For 8 films with (0001) faces, the minimum direct gap, ionisation energy and electron affinity below were calculated with PBE+D3(BJ) in CP2K 2026.2. The structures had been relaxed beforehand with a different method, PBE.

| crystal | crystal structure | film | minimum direct gap (eV) | ionisation energy (eV) | electron affinity (eV) |
|---|---|---|---|---|---|
| SiO2(0001) | P3_221 | 11.0 Å | 4.3 | 8.468 | 4.22 |
| La2O3(0001) | P-3m1 | 6.2 Å | 3.9 | 5.595 | 1.80 |
| Lu2O3(0001) | P-3m1 | 17.3 Å | 3.8 | 6.461 | 2.71 |
| MgSiO3(0001) | R-3 | 4.6 Å | 3.7 | 4.601 | 1.12 |
| ZnSnO3(0001) | R-3 | 9.5 Å | 1.9 | 7.043 | 5.14 |
| GaInO3(0001) | R-3 | 14.3 Å | 1.6 | 6.194 | 4.65 |
| In2O3(0001) | R-3c | 7.4 Å | 1.5 | 6.657 | 5.16 |
| Si3N4(0001) | P6_3/m | 4.4 Å | 1.4 | 6.038 | 4.68 |

- The largest minimum direct gap belongs to SiO2(0001), at 4.3 eV, and the smallest minimum direct gap to Si3N4(0001), at 1.4 eV.
- As a tendency, the electron affinity is smaller where the minimum direct gap is larger.
- An exception: SiO2(0001) has a larger minimum direct gap than MgSiO3(0001) (4.3 eV against 3.7 eV), and still its electron affinity of 4.22 eV is larger than that of MgSiO3(0001), 1.12 eV.